The table below lists the minimum direct gap, ionisation energy and electron affinity of 8 sheets that contain zirconium, all calculated with PBE in SIESTA 5.4.2.

```
crystal	minimum direct gap (eV)	ionisation energy (eV)	electron affinity (eV)
ZrSnS4	0.8	6.5	6.290
ZrSn3S8	0.7	6.7	5.963
Zr3TiS8	0.7	6.3	5.569
ZrS2	1.6	6.5	5.327
Zr2TeSe3	0.4	5.6	5.325
Zr3HfS8	1.2	6.4	5.254
ZrHfTiSe6	0.6	5.4	5.212
Zr2HfTeSe5	0.3	5.1	4.978
```

Of all the entries, ZrS2 comes out with the largest minimum direct gap (1.6 eV) and Zr2HfTeSe5 with the smallest minimum direct gap (0.3 eV). The minimum direct gap and the ionisation energy go roughly together in this table, in that a larger minimum direct gap usually comes with a higher ionisation energy. This does not hold for Zr3HfS8 and ZrSn3S8. The minimum direct gap of Zr3HfS8 is larger (1.2 eV against 0.7 eV), but its ionisation energy of 6.4 eV is lower than the 6.7 eV of ZrSn3S8. Averaged over the 5 entries that contain sulfur, the minimum direct gap comes to 1.0 eV, against 0.4 eV for the remaining crystals.